**Point defects in crystals that contain germanium compared by outward shift of the neighbours and defect formation energy**

This table holds outward shift of the neighbours and defect formation energy for 9 point defects in crystals that contain germanium. The values come from PET-MAD-S 1.6 calculations run in UPET 0.3.1.

| crystal | crystal structure | defect | mean outward shift of neighbours (Å) | defect formation energy (eV) |
|---|---|---|---|---|
| Si3GeSn2C4 | Cm | C-on-Si antisite (next to 4 C), cell of 30 atoms | -0.222 | 5.151 |
| Si3Ge4Sn | I2_12_12_1 | Si vacancy (site 1 of 3), cell of 31 atoms | -0.252 | 2.637 |
| Si4GeSn3 | P-43m | Ge vacancy, cell of 31 atoms | -0.676 | 1.988 |
| Pd6Si2Ge | P-6 | Si-on-Pd antisite (11-fold site), cell of 27 atoms | -0.043 | 1.782 |
| GeSn4C3 | R3m | Sn-on-Ge antisite, cell of 32 atoms | 0.121 | 0.705 |
| Li2CdGe | Heusler | Cd vacancy, cell of 31 atoms | -0.180 | 0.212 |
| Si7Ge | Cm | Si-on-Ge antisite, cell of 32 atoms | -0.033 | 0.127 |
| Si8GeSn3 | P31m | Ge-on-Si antisite (next to 1 Ge, 2 Si and 1 Sn), cell of 36 atoms | 0.041 | -0.149 |
| WSiGe | Amm2 | Si-on-Ge antisite (next to 2 Ge, 3 Si and 5 W), cell of 24 atoms | -0.022 | -0.604 |

Crystals with a higher defect formation energy mostly have a smaller outward shift of the neighbours. Compare the C-on-Si antisite in Si3GeSn2C4 with the Ge vacancy in Si4GeSn3. With 5.151 eV, the C-on-Si antisite in Si3GeSn2C4 has a higher defect formation energy than the Ge vacancy in Si4GeSn3 (1.988 eV), and still its outward shift of the neighbours of -0.222 Å is larger than that of the Ge vacancy in Si4GeSn3, which is -0.676 Å. Of the crystals in the table, 5 contain tin. Their mean defect formation energy is 2.066 eV, and that of the others is 0.379 eV.